Formation energy, bulk modulus and Young's modulus of crystals that contain gallium

For 14 crystals that contain gallium we have calculated the formation energy, bulk modulus and Young's modulus with MACE-MPA-0, using MACE, and the results are collected in the following table.

```
crystal         structure  formation energy (eV/atom)  bulk modulus (GPa)  Young's modulus (GPa)
Ga4B2SbAsP4          C222                     -0.0946                  71                   79.5
GaAlSb2              Ima2                     -0.1683                  52                   66.2
CaMn2Ga2           I4/mmm                     -0.1712                  62                   72.1
GaAuGeTe3Se            P1                     -0.2210                  25                   34.8
Ga3In3AsP5             Cm                     -0.2834                  66                   81.9
Ga4SbAsP2              Cm                     -0.3006                  63                   83.0
GaCuS2               R-3m                     -0.3867                  71                   54.8
Al3Ga2As3P2            Cm                     -0.4779                  83                  101.6
AlGa2P3             I-4m2                     -0.4976                  85                  109.1
ScAlGa2N4            P2/m                     -0.7693                 213                  260.9
Sc3Ga2N5             C2/m                     -1.1583                 197                  268.1
ScGa2In3Cu6O12      P-31m                     -1.5097                 130                  116.6
Al4GaCuO8           F-43m                     -2.6131                 195                  232.0
La2YGaO6              R-3                     -3.1753                 123                  115.4
```

The bulk modulus ranges from 25 GPa for GaAuGeTe3Se up to 213 GPa for ScAlGa2N4. The table suggests that the bulk modulus generally follows the Young's modulus: crystals whose Young's modulus is higher mostly have a bulk modulus that is higher too.

Looking closely, Ga4SbAsP2 and GaCuS2 do not fit the pattern. The Young's modulus is 83.0 GPa for Ga4SbAsP2 and 54.8 GPa for GaCuS2, while the bulk modulus is 63 GPa for Ga4SbAsP2 and 71 GPa for GaCuS2, so the bulk modulus of Ga4SbAsP2 is lower. If we separate out the 3 crystals that contain scandium, their mean bulk modulus comes to 180 GPa, compared with 81 GPa for the others.